Crystals that contain germanium: minimum direct gap, bulk modulus and shear modulus

Calculations with PBE in VASP give the minimum direct gap, bulk modulus and shear modulus of 8 crystals that contain germanium, collected in the table below. Of all the numbers in the table, only the mean atomic mass is fixed by the formula instead of calculated.

| crystal | minimum direct gap (eV) | mean atomic mass (u) | bulk modulus (GPa) | shear modulus (GPa) |
|---|---|---|---|---|
| GeC3 (P-4m2) | 1.4 | 27 | 250 | 226 |
| HfSiGe2O8 (P2) | 2.8 | 40 | 218 | 85 |
| SiGeSn2O8 (Immm) | 1.1 | 39 | 203 | 108 |
| SiGe5N8 (I-4) | 2.0 | 36 | 193 | 107 |
| LaTaGe2O8 (I-4m2) | 3.0 | 49 | 165 | 63 |
| Ti3NiPt2Ge3 (I-4m2) | 0.8 | 90 | 148 | 65 |
| SiGe (Pmc2_1) | 0.7 | 50 | 73 | 55 |
| Si5GeSn2 (Pm) | 0.4 | 56 | 67 | 46 |

GeC3 tops the list for bulk modulus with 250 GPa, while Si5GeSn2 comes last with 67 GPa. As a rule, bulk modulus and shear modulus rise together in this table. HfSiGe2O8 and SiGeSn2O8 go against this tendency. HfSiGe2O8 has the higher bulk modulus (218 GPa against 203 GPa), yet its shear modulus is lower than that of SiGeSn2O8: 85 GPa compared with 108 GPa.